# Data brief: maximum atomic spin moment and formation energy of crystals of space group P-3m1

For 10 crystals of space group P-3m1, the maximum atomic spin moment and formation energy were calculated with PBE using GPAW. The results are tabulated below. Mean atomic masses were taken from the chemical formulas, not from the calculations.

```
crystal    max. spin moment of an atom (μB)  formation energy (eV/atom)  mean atomic mass (u)
FeCoSi                                  2.7                     -0.3814                    48
HfZnCu2O4                               0.0                     -1.3892                    54
Fe3Co2Ni                                2.8                     -0.0086                    57
MnFe2Ni9                                3.2                     -0.1042                    58
VMnAs2                                  2.8                     -0.3324                    64
VMnSb2                                  3.0                     -0.0102                    87
FeNi2Ir                                 2.7                      0.0406                    91
MnCuTe2                                 3.7                     -0.0624                    93
Mn3HgTe4                                3.6                     -0.0885                   109
VMnBi2                                  3.4                      0.2850                   131
```

A higher mean atomic mass tended to go with a larger maximum atomic spin moment. Against this, FeNi2Ir had a higher mean atomic mass than MnFe2Ni9 (91 u and 58 u), while its maximum atomic spin moment was smaller (2.7 μB and 3.2 μB). Likewise, VMnBi2 showed the higher mean atomic mass (131 u, compared with 93 u for MnCuTe2), while its maximum atomic spin moment was smaller (3.4 μB, compared with 3.7 μB). MnCuTe2 had the largest maximum atomic spin moment, at 3.7 μB, and HfZnCu2O4 the smallest, at 0.0 μB. The series VMnAs2 2.8 μB, VMnSb2 3.0 μB, VMnBi2 3.4 μB differed in one element only, taken down a group, and the maximum atomic spin moment grew at each step.